## Densities of states near the Fermi level of crystals of space group Pmmn

We calculate the densities of states near the Fermi level of 20 crystals of space group Pmmn with PBEsol, using FLEUR, and collect the results in the table below. We use crystal structures that were previously relaxed with r2SCAN. Only the mean atomic mass derives from the formula itself, not from the calculations.

<table>
<tr><th>crystal</th><th>DOS within 0.2 eV of the Fermi level (states/eV per atom)</th><th>mean atomic mass (u)</th></tr>
<tr><td>AlAg3</td><td>0.31</td><td>87.65</td></tr>
<tr><td>ZrHfN2</td><td>0.26</td><td>74.43</td></tr>
<tr><td>Nb2CN</td><td>0.41</td><td>52.96</td></tr>
<tr><td>Ti3Sn</td><td>1.10</td><td>65.58</td></tr>
<tr><td>NiSi</td><td>0.28</td><td>43.39</td></tr>
<tr><td>Ag3Sn</td><td>0.27</td><td>110.58</td></tr>
<tr><td>AlCu3</td><td>0.33</td><td>54.41</td></tr>
<tr><td>Ti3Al</td><td>0.98</td><td>42.65</td></tr>
<tr><td>Cu3Sn</td><td>0.27</td><td>77.34</td></tr>
<tr><td>ZrNbC2</td><td>0.32</td><td>52.04</td></tr>
<tr><td>Hf2CN</td><td>0.19</td><td>95.75</td></tr>
<tr><td>Hf2SiC</td><td>0.26</td><td>99.27</td></tr>
<tr><td>PtSi</td><td>0.14</td><td>111.58</td></tr>
<tr><td>Zr2SiC</td><td>0.27</td><td>55.64</td></tr>
<tr><td>CoSi</td><td>0.63</td><td>43.51</td></tr>
<tr><td>RuB2</td><td>0.22</td><td>40.90</td></tr>
<tr><td>Zr2CN</td><td>0.22</td><td>52.12</td></tr>
<tr><td>Nb2SiC</td><td>0.55</td><td>56.48</td></tr>
<tr><td>ZrTiC2</td><td>0.15</td><td>40.78</td></tr>
<tr><td>Ni3Mo</td><td>0.79</td><td>68.01</td></tr>
</table>

Ti3Sn has the highest density of states near the Fermi level in the table (1.10 states/eV per atom), and PtSi has the lowest density of states near the Fermi level (0.14 states/eV per atom). Knowing the density of states near the Fermi level of a crystal here says little about its mean atomic mass.